Using VASP with r2SCAN, density of states near the Fermi level and surface energy were calculated for 10 films with (10-10) faces. The table gives the results.

```
crystal,crystal structure,film,DOS within 0.2 eV of the Fermi level (states/eV per atom),surface energy (J/m²)
Ti2GaC(10-10),P6_3/mmc,10.5 Å,0.599,2.745
Ti3Al2Mo(10-10),P-3m1,15.4 Å,0.586,2.410
Pd2As(10-10),P-62m,11.6 Å,0.442,0.875
AlP(10-10),NiAs type,15.5 Å,0.173,1.184
Zn5Au(10-10),P-62m,12.4 Å,0.220,0.997
RhB(10-10),NiAs type,11.6 Å,0.186,2.545
Al5Mo(10-10),P6_322,12.7 Å,0.309,2.068
ThRh2(10-10),P6_3/mmc,8.1 Å,0.697,1.618
CoS(10-10),NiAs type,11.4 Å,0.710,0.691
Sc2CO(10-10),R-3m,4.6 Å,0.334,2.775
```

The density of states near the Fermi level and the surface energy do not follow each other in any clear way here. At 0.710 states/eV per atom, the density of states near the Fermi level of CoS(10-10) is the highest in the set, while AlP(10-10) sits at the bottom with 0.173 states/eV per atom. For ThRh2(10-10) the density of states near the Fermi level is 0.697 states/eV per atom and for CoS(10-10) it is 0.710 states/eV per atom, nearly equal. The surface energy, however, is 1.618 J/m² for ThRh2(10-10) and 0.691 J/m² for CoS(10-10).